The table lists 6 crystals of space group P-43m together with their density and volume per atom, as calculated with HSE06 in the unnamed plane-wave code. The mean atomic mass is given by the formula of each crystal and is not an output of the calculations.

| crystal | mean atomic mass (u) | density (g/cm³) | volume per atom (Å³) |
|---|---|---|---|
| Si4GeC3 | 27.63 | 3.6 | 12.61 |
| Ga4Bi3Sb | 128.45 | 6.8 | 31.24 |
| Si4Ge3C | 42.78 | 3.9 | 18.00 |
| MgCd3S4 | 61.22 | 4.1 | 24.75 |
| Ga4BiSb3 | 106.64 | 6.0 | 29.66 |
| Mg3CdS4 | 39.20 | 2.8 | 23.35 |

Of the crystals in the table, Ga4Bi3Sb has the largest volume per atom, at 31.24 Å³, and Si4GeC3 the smallest, at 12.61 Å³. Where the mean atomic mass is higher, the volume per atom is usually larger too. A case that breaks the pattern is Si4Ge3C next to Mg3CdS4. Its mean atomic mass is higher, 42.78 u compared with 39.20 u, and still its volume per atom is smaller, 18.00 Å³ compared with 23.35 Å³.